What follows are calculated minimum optical phonon frequency, mean nearest-neighbour distance and maximum zone-centre phonon frequency without LO shift for 18 crystals of space group I4/mcm. I did the calculations in MACE at the MACE-MPA-0 level.

| crystal | min. optical phonon at Γ (cm⁻¹) | mean nearest-neighbour distance (Å) | max. phonon at Γ, no LO shift (cm⁻¹) |
|---|---|---|---|
| Zr2Ni | 81.0 | 2.725 | 174.5 |
| Th2Au | 49.2 | 3.144 | 114.3 |
| RbInS2 | 42.5 | 2.757 | 315.0 |
| Th2GaH4 | -40.3 | 2.250 | 1208.7 |
| SrAl2Cu2O6 | -42.0 | 1.837 | 926.4 |
| MgSb2 | -45.3 | 2.971 | 231.0 |
| CaOsSe3 | -59.8 | 2.620 | 235.3 |
| SrHfO3 | -78.8 | 2.197 | 786.9 |
| SrZrO3 | -92.1 | 2.221 | 762.6 |
| CaOsS3 | -120.7 | 2.488 | 439.1 |
| SrPbO3 | -121.1 | 2.269 | 639.8 |
| SrTiO3 | -125.8 | 2.116 | 800.8 |
| GaBiO3 | -177.5 | 2.085 | 654.2 |
| ScBiO3 | -200.5 | 2.160 | 706.0 |
| LuYO3 | -275.8 | 2.187 | 823.9 |
| MgGeO3 | -288.3 | 1.947 | 813.6 |
| ScAlO3 | -293.9 | 1.920 | 887.7 |
| VCdO3 | -320.9 | 2.031 | 715.1 |

Th2GaH4 comes out on top in maximum zone-centre phonon frequency without LO shift at 1208.7 cm⁻¹, while Th2Au sits at the bottom with 114.3 cm⁻¹. There is a loose tendency for crystals with a higher maximum zone-centre phonon frequency without LO shift to have a smaller mean nearest-neighbour distance. Compare Th2GaH4 with VCdO3. The maximum zone-centre phonon frequency without LO shift of Th2GaH4 is 1208.7 cm⁻¹, that of VCdO3 715.1 cm⁻¹, but the mean nearest-neighbour distance of Th2GaH4, 2.250 Å, is larger than that of VCdO3, 2.031 Å. SrHfO3 is another exception: its maximum zone-centre phonon frequency without LO shift is higher than that of GaBiO3 (786.9 cm⁻¹ against 654.2 cm⁻¹), yet its mean nearest-neighbour distance is larger (2.197 Å against 2.085 Å). For the series SrTiO3 800.8 cm⁻¹, SrZrO3 762.6 cm⁻¹, SrHfO3 786.9 cm⁻¹, the maximum zone-centre phonon frequency without LO shift changes direction along the group. I averaged the maximum zone-centre phonon frequency without LO shift separately: 774.3 cm⁻¹ for the 11 crystals that contain oxygen, and 388.3 cm⁻¹ for the rest. In the phonon table, I've written imaginary frequencies as negative numbers. Any negative entry therefore means the structure is not stable in this form.